# Crystals that contain tellurium: densities

This table gives calculated densities of 17 crystals that contain tellurium. The calculations were done with PBE in VASP. The mean atomic mass needs no calculation, since it follows from each formula.

```
crystal              mean atomic mass (u)  density (g/cm³)
GaWTe3 (P4/mmm)                       127            8.281
Bi4Te (P-43m)                         193            7.907
Pb4Te3Se (Pm-3m)                      161            7.833
HfMoTe5 (P4/mmm)                      130            7.414
BiTe5 (P-62m)                         141            7.376
HfMoTe6 (P312)                        130            7.278
Ge2Sb2Te (I4/mmm)                     103            6.397
WTeS5 (P4/mmm)                         67            6.358
BeTe3 (Im-3m)                          98            6.006
In2SnTe2 (P4/mmm)                     121            5.899
BeTe2 (Ibam)                           88            5.595
Ga2SnTe2 (P-3m1)                      103            5.165
BaTe (Imm2)                           132            4.937
MgCd2TeSe2 (P4/mmm)                    89            4.564
Mg3CdTe2 (P6/mmm)                      73            3.864
Be3Te2Se (Immm)                        60            3.784
Mg3Te2 (P4/mmm)                        66            2.467
```

Crystals with higher mean atomic masses mostly have higher densities as well. Compare BaTe and Ge2Sb2Te. With 132 u, the mean atomic mass of BaTe is higher than the 103 u of Ge2Sb2Te, yet its density, 4.937 g/cm³, is lower than 6.397 g/cm³. The lower density of BaTe comes from the room its atoms take up. Each occupies 44.5 Å³ on average, against 26.8 Å³ in Ge2Sb2Te. This more than offsets the heavier atoms of BaTe, because density is mean atomic mass over volume per atom. The mean atomic mass hardly separates HfMoTe5 (130 u) from BaTe (132 u), while the density does, with 7.414 g/cm³ against 4.937 g/cm³.